We calculate the band gaps of 8 crystals that contain lanthanum with mBJ, using VASP, and collect the results in the table below. Before these calculations, another method, r2SCAN, relaxed the structures. The formula alone fixes the mean atomic mass, so this column does not come from the calculations.

```
crystal    structure  band gap (eV)  mean atomic mass (u)
KLaTi2O6       Fm-3m          2.769                    37
LiLaTi2O6      I-42m          3.017                    34
La2TiZnO6        R-3          3.663                    49
KLaZrSnO6      P-42c          4.013                    48
LaSc3O6         Imm2          4.252                    37
LaTa2AlO8         Cm          4.417                    55
La2Zr2O7       Fd-3m          4.730                    52
La2LuY3O9       P3m1          4.984                    58
```

Of all entries, La2LuY3O9 shows the largest band gap (4.984 eV) and KLaTi2O6 the smallest (2.769 eV). You can see a tendency for the band gap to be larger where the mean atomic mass is higher. The tendency breaks for La2TiZnO6 and LaSc3O6. With 49 u against 37 u, the mean atomic mass of La2TiZnO6 is higher, yet its band gap (3.663 eV) is smaller than that of LaSc3O6 (4.252 eV).